## Crystals of three elements: density and shear modulus

I calculated the density and shear modulus of 10 crystals of three elements with MACE-MPA-0. The program used was MACE. The results are collected in the table.

| crystal | structure | density (g/cm³) | shear modulus (GPa) |
|---|---|---|---|
| YScP2 | P4/mmm | 3.873 | 65 |
| Cd2TeSe | P3m1 | 5.345 | 13 |
| GaIn2N3 | Cm | 6.494 | 62 |
| CdSnAs2 | R-3m | 6.811 | 24 |
| VWSi4 | I4_1/amd | 7.298 | 153 |
| Nb2Cd3Bi4 | P-43m | 7.890 | 8 |
| Mn2FeGe | F-43m | 8.359 | 70 |
| Co3Ni3Pd2 | Pm | 9.608 | 80 |
| FeNi4Au2 | R-3m | 12.040 | 56 |
| Hf3MoN2 | Amm2 | 12.438 | 65 |

I could not find a clear trend between the density and the shear modulus in this table. Hf3MoN2 has a density of 12.438 g/cm³. This is the highest density in the table. YScP2 has the lowest density, at 3.873 g/cm³.